**Computed mean nearest-neighbour distance and band gap for crystals that contain cadmium**

For 8 crystals that contain cadmium, I ran LDA calculations in VASP 6.6.1 and collected the mean nearest-neighbour distance and band gap in the table below. The mean atomic mass follows from the formula alone and was not computed.

| crystal | structure | mean nearest-neighbour distance (Å) | band gap (eV) | mean atomic mass (u) |
|---|---|---|---|---|
| CdPbAs2 | I-42d | 2.63 | 0.0 | 117 |
| Mg2CdAu | Heusler | 2.85 | 0.0 | 89 |
| CdPb2H6 | I4/mmm | 2.08 | 0.0 | 59 |
| CsCdI2Br | Pmmm | 3.04 | 1.1 | 116 |
| ZnCd3S4 | P3m1 | 2.42 | 1.1 | 66 |
| CsCdCl3 | cubic perovskite | 2.78 | 1.6 | 70 |
| CdI2 | P3m1 | 2.95 | 2.0 | 122 |
| K2CdSe2O6 | R-3m | 1.94 | 4.0 | 40 |

The mean nearest-neighbour distance ranges from 1.94 Å for K2CdSe2O6 up to 3.04 Å for CsCdI2Br. There is a tendency for the mean atomic mass to be higher where the mean nearest-neighbour distance is larger. An exception to this is Mg2CdAu compared with CdPbAs2. Its mean nearest-neighbour distance is larger (2.85 Å against 2.63 Å), and still its mean atomic mass (89 u) is lower than that of CdPbAs2 (117 u).